Crystals of space group P4/mmm: bulk modulus, elastic constant C33 and Poisson's ratio

Listed below are 9 crystals of space group P4/mmm. For each, the bulk modulus, elastic constant C33 and Poisson's ratio were calculated with PET-OMat-S, using UPET.

| crystal | bulk modulus (GPa) | C33 (GPa) | Poisson's ratio |
|---|---|---|---|
| NbCo2Rh | 222.1 | 323.70 | 0.26 |
| Ti3Cu2Mo | 132.3 | 159.07 | 0.37 |
| TiRu2Mo | 236.4 | 336.90 | 0.31 |
| Mn6FePtN2 | 97.5 | 227.06 | 0.26 |
| Al2NiRu | 170.4 | 296.81 | 0.26 |
| Al6CoNi4Pt | 164.6 | 210.85 | 0.32 |
| Ta3Al5 | 140.4 | 206.72 | 0.30 |
| Al2RhIr | 208.5 | 310.17 | 0.30 |
| Co2Ni9Pt | 197.5 | 272.34 | 0.30 |

- A higher bulk modulus tends to go with a higher elastic constant C33. The rule does not hold for every pair.
- Ta3Al5 and Mn6FePtN2 go against this tendency. Ta3Al5 has the higher bulk modulus of the two (140.4 GPa against 97.5 GPa). Yet its elastic constant C33 is lower (206.72 GPa against 227.06 GPa).
- Among these crystals, the bulk modulus is highest for TiRu2Mo (236.4 GPa). It is lowest for Mn6FePtN2 (97.5 GPa).